**Energy above the bulk and mean nearest-neighbour distance of sheets that contain bromine, calculated values**

Using UPET 0.3.1 at the PET-MAD-S 1.6+D3(BJ) level, I obtained the energy above the bulk and mean nearest-neighbour distance of 9 sheets that contain bromine, as listed below.

| crystal | form | energy above the bulk (J/m²) | mean nearest-neighbour distance (Å) |
|---|---|---|---|
| Zn2PBr | single layer | 0.306 | 2.35 |
| Sn2BrN | single layer | 0.328 | 2.38 |
| MoPBr | 2 layers | 0.581 | 2.48 |
| NbAlAs2Br2 | 2 layers | 0.391 | 2.50 |
| ZnGeBr6 | 2 layers | 0.223 | 2.51 |
| MgZnBr4 | 2 layers | 0.237 | 2.63 |
| InBr3 | single layer | 0.210 | 2.69 |
| Mg2SnBr6 | 2 layers | 0.185 | 2.71 |
| CdBr2 | single layer | 0.235 | 2.78 |

Crystals with a larger mean nearest-neighbour distance mostly have a lower energy above the bulk. The tendency does not hold for MoPBr and Zn2PBr: although the mean nearest-neighbour distance of MoPBr (2.48 Å) is larger than that of Zn2PBr (2.35 Å), the energy above the bulk of MoPBr (0.581 J/m²) is higher than that of Zn2PBr (0.306 J/m²). I find the largest mean nearest-neighbour distance for CdBr2 (2.78 Å) and the smallest for Zn2PBr (2.35 Å). For NbAlAs2Br2 the mean nearest-neighbour distance is 2.50 Å, for ZnGeBr6 it is 2.51 Å, nearly the same value. The energy above the bulk, in contrast, is 0.391 J/m² for NbAlAs2Br2 and 0.223 J/m² for ZnGeBr6.